Calculated values of transverse speed of sound, effective electron mass, density and shear modulus are given below for 10 crystals of space group P1. All calculations were performed with PBEsol in the unnamed code.

```
crystal       transverse speed of sound (km/s)  electron mass (mₑ)  density (g/cm³)  shear modulus (GPa)
YSc2In2N5                                 4.11                0.47             6.43                108.8
Mg2GeSnAsP3                               2.75                0.13             3.53                 26.7
Li2AlInSeS3                               2.37                0.32             3.16                 17.7
ScAlCu2SeS3                               2.21                0.79             3.94                 19.2
Zn3Be2CdTe6                               2.13                0.13             5.66                 25.8
Ge3Se5O                                   1.78                0.62             4.76                 15.0
MgZnCd2Te3Se                              1.73                0.09             5.26                 15.7
In4Te3S3                                  1.58                0.13             5.08                 12.7
GeSn3Se2S6                                1.44                0.28             3.91                  8.1
Rb2Au2IBr5                                0.96                0.14             5.41                  5.0
```

- YSc2In2N5 shows the highest transverse speed of sound of the table and Rb2Au2IBr5 the lowest.
- Crystals with a higher transverse speed of sound mostly have a higher shear modulus as well.
- Not all crystals follow this pattern. For Li2AlInSeS3, the transverse speed of sound is 2.37 km/s and thus higher than the 2.13 km/s of Zn3Be2CdTe6, while the shear modulus of Li2AlInSeS3 (17.7 GPa) is lower than that of Zn3Be2CdTe6 (25.8 GPa).
- A mean transverse speed of sound of 2.69 km/s is found for the 3 crystals that contain indium. For the others, the mean is 1.86 km/s.